**Crystals of space group Pm: volume per atom and density**

The rows hold 10 crystals of space group Pm. Their volume per atom and density are calculated values, obtained with PET-MAD-S 1.6 in UPET. The mean atomic mass was not computed. It is read off the chemical formula.

| crystal | mean atomic mass (u) | volume per atom (Å³) | density (g/cm³) |
|---|---|---|---|
| Al3GaP4 | 34 | 20.519 | 2.777 |
| Al7GaAs8 | 54 | 22.902 | 3.888 |
| AlGa2BAs4 | 60 | 20.274 | 4.883 |
| Y3Sc6GaN10 | 37 | 12.275 | 5.048 |
| In4TeS3 | 85 | 26.934 | 5.264 |
| SiGe2Sn3N8 | 46 | 14.115 | 5.391 |
| Al2Ga4SbN5 | 44 | 13.259 | 5.476 |
| Pd3PtSiGe3 | 95 | 15.920 | 9.913 |
| HfPt3Si4 | 110 | 16.005 | 11.362 |
| AlW2Mo3 | 114 | 15.677 | 12.049 |

At the top for density stands AlW2Mo3, with 12.049 g/cm³. At the bottom stands Al3GaP4, with 2.777 g/cm³. Density and mean atomic mass go together, as a rule. A higher density mostly comes with a higher mean atomic mass. One exception is Al2Ga4SbN5. Its density is higher than that of AlGa2BAs4, 5.476 g/cm³ against 4.883 g/cm³. Yet its mean atomic mass is lower, 44 u against 60 u. Heavier atoms, yet lower density: this holds for AlGa2BAs4 compared with Al2Ga4SbN5 because its atoms take more room, 20.274 Å³ against 13.259 Å³. Density is mass per atom over volume per atom. Here too the tendency fails. The density of Y3Sc6GaN10 (5.048 g/cm³) is higher than that of Al7GaAs8 (3.888 g/cm³), but the mean atomic mass of Y3Sc6GaN10 (37 u) is lower than that of Al7GaAs8 (54 u). Al7GaAs8 is less dense than Y3Sc6GaN10, although its atoms are heavier. They take up more room: 22.902 Å³ per atom, against 12.275 Å³. Density is mean atomic mass over volume per atom, so this explains it fully. Of the crystals, 5 contain gallium. Their mean density is 4.414 g/cm³, against 8.796 g/cm³ for the others.